## Crystals that contain tellurium: product of resistivity and mean free path and density of states near the Fermi level

This covers 8 crystals that contain tellurium. For each one the table gives product of resistivity and mean free path and density of states near the Fermi level, calculated with PBE+D3(BJ) in VASP.

| crystal | structure | resistivity × mean free path (×10⁻¹⁶ Ω m²) | DOS within 0.2 eV of the Fermi level (states/eV per atom) |
|---|---|---|---|
| ZrHfTe2Se2 | Pm | 55.15 | 0.220 |
| Zr2Te2SeS | P3m1 | 50.82 | 0.225 |
| HfPdTe2Se2 | Pm | 39.65 | 0.330 |
| NbMoTe2Se2 | P3m1 | 35.98 | 0.576 |
| PtTeS | P3m1 | 27.83 | 0.259 |
| V2TeSe3 | P3m1 | 21.01 | 0.590 |
| TaTe2 | R3m | 18.81 | 0.868 |
| Pd2Te2SeS | P3m1 | 13.42 | 0.422 |

- Product of resistivity and mean free path and density of states near the Fermi level tend to go opposite ways. Where the product of resistivity and mean free path is larger, the density of states near the Fermi level is usually lower.
- Pd2Te2SeS and V2TeSe3 are a counterexample. With 21.01 ×10⁻¹⁶ Ω m² against 13.42 ×10⁻¹⁶ Ω m², V2TeSe3 has the larger product of resistivity and mean free path. But its density of states near the Fermi level is higher: 0.590 states/eV per atom, against 0.422 states/eV per atom for Pd2Te2SeS.
- Pd2Te2SeS has the smallest product of resistivity and mean free path here, 13.42 ×10⁻¹⁶ Ω m². At the other end is ZrHfTe2Se2, with 55.15 ×10⁻¹⁶ Ω m².